Using VASP 6.6.1 at the rev-vdW-DF2 level, we calculated the formation energy, volume per atom and density of 8 crystals that contain cadmium. The table summarizes the results. The mean atomic mass is not a calculated result but follows from the chemical formula.

| crystal | mean atomic mass (u) | formation energy (eV/atom) | volume per atom (Å³) | density (g/cm³) |
|---|---|---|---|---|
| CdSiSb2 (R3m) | 96.00 | 0.22 | 31.5 | 5.056 |
| CdSiTe2Se (R3m) | 94.93 | −0.09 | 26.1 | 6.042 |
| TiCdNiTe4 (R3m) | 104.20 | −0.26 | 24.7 | 7.005 |
| CdSnTeS (R3m) | 97.69 | −0.41 | 26.2 | 6.199 |
| CdPtGe2O4 (Cm) | 64.59 | −0.90 | 13.4 | 8.008 |
| CdSnO2 (Imma) | 65.78 | −1.14 | 17.4 | 6.286 |
| In2CdSnO6 (P-3m1) | 55.68 | −1.48 | 13.7 | 6.755 |
| Hf2CdGeCl12 (R-3m) | 60.46 | −1.57 | 34.7 | 2.896 |

In most cases, the density is lower where the volume per atom is larger. TiCdNiTe4 departs from this trend: its volume per atom of 24.7 Å³ exceeds the 17.4 Å³ of CdSnO2, yet its density of 7.005 g/cm³ is higher than the 6.286 g/cm³ of CdSnO2. The higher density of TiCdNiTe4 relative to CdSnO2 arises from its heavier atoms, with a mean atomic mass of 104.20 u compared with 65.78 u. This outweighs its larger volume per atom. For the 3 crystals that contain oxygen, the density averages 7.016 g/cm³, compared with 5.440 g/cm³ for the rest. At the extremes of density lie CdPtGe2O4, with 8.008 g/cm³, and Hf2CdGeCl12, with 2.896 g/cm³.